Point defects in crystals that contain titanium: density of states near the Fermi level and change in volume per atom

This table gives calculated values of the density of states near the Fermi level and change in volume per atom for 9 point defects in crystals that contain titanium, obtained with rev-vdW-DF2 in VASP 6.6.1.

| crystal | crystal structure | defect | DOS within 0.4 eV of the Fermi level (states/eV per atom) | change in volume (%) |
|---|---|---|---|---|
| HfTiTe2Se2 | Pm | Sb-doped, cell of 24 atoms | 0.413 | −0.864 |
| HfTiSe2S2 | P2/m | Al-doped, cell of 24 atoms | 0.221 | −0.319 |
| TiMo3S8 | P-6m2 | 16.7% Nb | 0.239 | 0.998 |
| ZrTiSeS3 | P3m1 | Cl-doped, cell of 24 atoms | 0.401 | −0.213 |
| TiPtS4 | P-3m1 | Cl-doped, cell of 24 atoms | 0.342 | 1.529 |
| TiSe2 | CdI2 type | Sn-doped, cell of 27 atoms | 0.401 | 3.249 |
| TiWTe4 | P-6m2 | As-doped, cell of 24 atoms | 0.565 | −1.344 |
| TiPbSe3 | R3m | 14.3% Nb | 0.475 | 0.108 |
| ZrHfTi2Se8 | P3m1 | 4.17% P | 0.276 | −0.948 |

- The density of states near the Fermi level is highest for As-doped TiWTe4 (0.565 states/eV per atom) and lowest for Al-doped HfTiSe2S2 (0.221 states/eV per atom).
- In this set of crystals, change in volume per atom and density of states near the Fermi level appear to be unrelated.
- Of the crystals in the table, 4 contain sulfur. Their mean density of states near the Fermi level is 0.301 states/eV per atom, against 0.426 states/eV per atom for the remaining crystals.